**Calculated lattice parameter b, lattice parameter a and band gap of crystals of space group Pc that contain selenium**

For a first look at crystals of space group Pc that contain selenium, the table shows the lattice parameter b, lattice parameter a and band gap of 6 of them, as calculated with PBE in VASP.

```json
[
  {"crystal": "ZrWSe4", "b (Å)": 6.3699, "a (Å)": 6.4461, "band gap (eV)": 0.00},
  {"crystal": "HfWSe4", "b (Å)": 6.3733, "a (Å)": 6.4067, "band gap (eV)": 0.00},
  {"crystal": "HfSnSe4", "b (Å)": 6.7597, "a (Å)": 6.2896, "band gap (eV)": 0.00},
  {"crystal": "GaAgSeS", "b (Å)": 8.3520, "a (Å)": 6.8805, "band gap (eV)": 0.48},
  {"crystal": "ZrHfSe4", "b (Å)": 6.7233, "a (Å)": 6.4208, "band gap (eV)": 0.70},
  {"crystal": "MgZnCd2Se4", "b (Å)": 8.5415, "a (Å)": 6.9783, "band gap (eV)": 1.03}
]
```

Crystals with a larger band gap mostly have a larger lattice parameter a as well. Here is one case that does not fit: the band gap is 0.70 eV for ZrHfSe4 and 0.00 eV for ZrWSe4, while the lattice parameter a is 6.4208 Å for ZrHfSe4 and 6.4461 Å for ZrWSe4, so ZrHfSe4 has the smaller lattice parameter a of the two.